None of the numbers in this table were measured. They are the mean nearest-neighbour distance, band gap and formation energy of 14 crystals of space group Cm, computed with PBEsol in the unnamed plane-wave code. The mean atomic mass in the table is not a result of the calculations. It follows directly from the chemical formula.

| crystal | mean atomic mass (u) | mean nearest-neighbour distance (Å) | band gap (eV) | formation energy (eV/atom) |
|---|---|---|---|---|
| Cs2LiGaHF5 | 43.85 | 2.10 | 5.7 | -2.4318 |
| ScAlN2 | 24.99 | 2.08 | 0.7 | -1.6095 |
| Al5InN6 | 27.81 | 1.91 | 2.5 | -1.1837 |
| Hf2MnAs2 | 112.35 | 2.55 | 0.0 | -0.7245 |
| Hf3W3C5 | 104.28 | 2.12 | 0.0 | -0.5381 |
| ZnCdTeSe | 96.09 | 2.55 | 0.1 | -0.4632 |
| ZnHgPb2S4 | 101.08 | 2.50 | 0.6 | -0.4302 |
| Ga7AsP6 | 53.49 | 2.36 | 1.4 | -0.3929 |
| TaSiGe | 93.89 | 2.70 | 0.0 | -0.3787 |
| ZnHg3Se4 | 122.88 | 2.55 | 0.0 | -0.3017 |
| Ga2AsN | 57.09 | 2.08 | 0.4 | -0.2723 |
| AlIn4Sb2As3 | 95.45 | 2.61 | 0.0 | -0.1598 |
| In4SbPN2 | 80.00 | 2.29 | 0.0 | 0.2070 |
| SiGe6C5 | 43.66 | 1.90 | 0.0 | 0.6728 |

The mean nearest-neighbour distance ranges from 1.90 Å for SiGe6C5 up to 2.70 Å for TaSiGe. As a rule of thumb, the mean atomic mass follows the mean nearest-neighbour distance here. A crystal whose mean nearest-neighbour distance is larger mostly has a mean atomic mass that is higher. Compare TaSiGe and Hf3W3C5: the mean nearest-neighbour distance is larger for TaSiGe (2.70 Å, against 2.12 Å), while the mean atomic mass is lower (93.89 u, against 104.28 u).

These results say nothing about whether each crystal can be made in practice, and some of the crystals exist only as calculated structures.